**Table of band gaps for crystals that contain oxygen**

This table holds calculated band gaps for 15 crystals that contain oxygen. The calculations used PBE+D3(BJ) and were run in VASP. I took the structures from an earlier relaxation with PBE. I did not calculate the mean atomic mass. It comes directly from the chemical formula.

| crystal | band gap (eV) | mean atomic mass (u) |
|---|---|---|
| RbPH2O4 (Fdd2) | 5.18 | 23 |
| In4SiGe3O14 (R-3m) | 1.15 | 42 |
| Zn3Sn2O5 (Imm2) | 0.98 | 51 |
| ZnIn4CuO8 (F-43m) | 0.00 | 51 |
| MgZn4CdO6 (Cm) | 0.77 | 41 |
| InCu3O2 (R-3m) | 0.00 | 56 |
| SrCuO2 (Cmcm) | 0.00 | 46 |
| GeSn3O8 (Immm) | 0.64 | 46 |
| InAuO (Cmme) | 0.00 | 109 |
| SrCu2O3 (Pmmn) | 0.00 | 44 |
| AlInCu2O4 (P3m1) | 0.00 | 42 |
| CaO (rock salt) | 3.64 | 28 |
| SnSO5 (Pnma) | 0.18 | 33 |
| MgZn3O4 (Amm2) | 1.27 | 36 |
| SiO2 (P6_322) | 5.45 | 20 |

The band gap and the mean atomic mass tend to move in opposite directions in this set. An exception to this is Zn3Sn2O5. Its band gap (0.98 eV) is larger than that of AlInCu2O4 (0.00 eV), yet its mean atomic mass (51 u) is higher than the 42 u of AlInCu2O4. The 5 crystals that contain copper have a mean band gap of 0.00 eV, the others a mean of 1.93 eV. As a rule, PBE+D3(BJ) gives band gaps smaller than those found by measurement.